### Results for crystals that contain zirconium: band gap and formation energy

The table lists 9 crystals that contain zirconium with their band gap and formation energy. We calculated these values with PBE, using Quantum ESPRESSO. The calculations do not produce the mean atomic mass. We obtain it from the formula of each crystal. Calculations with PBE typically underestimate band gaps relative to measurement. Calculations of this kind do not establish that each crystal can be made. Some of these crystals exist only on paper.

| crystal | band gap (eV) | mean atomic mass (u) | formation energy (eV/atom) |
|---|---|---|---|
| Zr2HfO6 (Immm) | 3.40 | 50.77 | -3.3893 |
| Zr2SiPbO8 (I-4) | 2.00 | 45.48 | -2.5376 |
| ZrHfSn2O6 (P4/mmm) | 1.80 | 60.31 | -2.3651 |
| ZrHfSe4 (I4_1/a) | 0.65 | 97.60 | -1.0678 |
| ZrHfS4 (Cmmm) | 0.38 | 66.33 | -1.4605 |
| ZrTi4N5 (R-3m) | 0.00 | 35.27 | -1.7218 |
| ZrHfIr6B (P4mm) | 0.00 | 159.32 | -0.7460 |
| Zr3Hf (Cu3Au type) | 0.00 | 113.04 | 0.0441 |
| Zr10Al3As3 (P-62m) | 0.00 | 76.12 | -0.7155 |

The mean band gap is 2.40 eV over the 3 crystals that contain oxygen. It is 0.17 eV over the remaining crystals. A higher formation energy usually goes with a smaller band gap in this set. Compare ZrHfSe4 with ZrTi4N5. The formation energy is higher for ZrHfSe4 (-1.0678 eV/atom against -1.7218 eV/atom). The band gap is larger for ZrHfSe4 (0.65 eV against 0.00 eV).